We look at 15 films with (11-20) faces that contain phosphorus in this table. The electron affinity and minimum direct gap were calculated with PBEsol, using SIESTA 5.4.2. The structures used here come from an earlier relaxation with PBE.

| crystal | crystal structure | film | electron affinity (eV) | minimum direct gap (eV) |
|---|---|---|---|---|
| Ga3SbAsP(11-20) | P3m1 | 6.2 Å | 4.616 | 0.43 |
| ScAl2P3(11-20) | P-6m2 | 3.6 Å | 4.434 | 0.61 |
| Al2PN(11-20) | R3m | 5.2 Å | 4.424 | 0.71 |
| InBPN(11-20) | R3m | 10.2 Å | 4.367 | 0.29 |
| Ga4As3P(11-20) | R3m | 10.1 Å | 4.072 | 1.00 |
| In5SbAsP3(11-20) | R3m | 8.7 Å | 3.921 | 1.02 |
| Al3B2As3P2(11-20) | R3m | 3.7 Å | 3.904 | 1.59 |
| GaAlP2(11-20) | P3m1 | 7.8 Å | 3.887 | 1.86 |
| GaInAsP(11-20) | R3m | 8.3 Å | 3.785 | 1.32 |
| HgSnPN(11-20) | P3m1 | 3.9 Å | 3.623 | 1.35 |
| Al5As4P(11-20) | R3m | 4.0 Å | 3.604 | 2.13 |
| GaInP2(11-20) | R3m | 4.1 Å | 3.591 | 2.05 |
| GaInSbP(11-20) | R3m | 4.3 Å | 3.551 | 1.63 |
| Al5P3N2(11-20) | R3m | 3.6 Å | 3.535 | 2.02 |
| Al2In3As4P(11-20) | R3m | 4.2 Å | 3.506 | 1.94 |

Crystals with a larger electron affinity tend to have a smaller minimum direct gap. Take Al5As4P(11-20) and Al2In3As4P(11-20). The electron affinity of Al5As4P(11-20) is larger, 3.604 eV against 3.506 eV. But its minimum direct gap is larger, 2.13 eV against 1.94 eV.

Compare In5SbAsP3(11-20) with GaAlP2(11-20). The electron affinity is almost equal (3.921 eV and 3.887 eV). The minimum direct gap is not: 1.02 eV for In5SbAsP3(11-20), 1.86 eV for GaAlP2(11-20). Of all crystals here, Ga3SbAsP(11-20) has the largest electron affinity: 4.616 eV. Al2In3As4P(11-20) has the smallest electron affinity: 3.506 eV.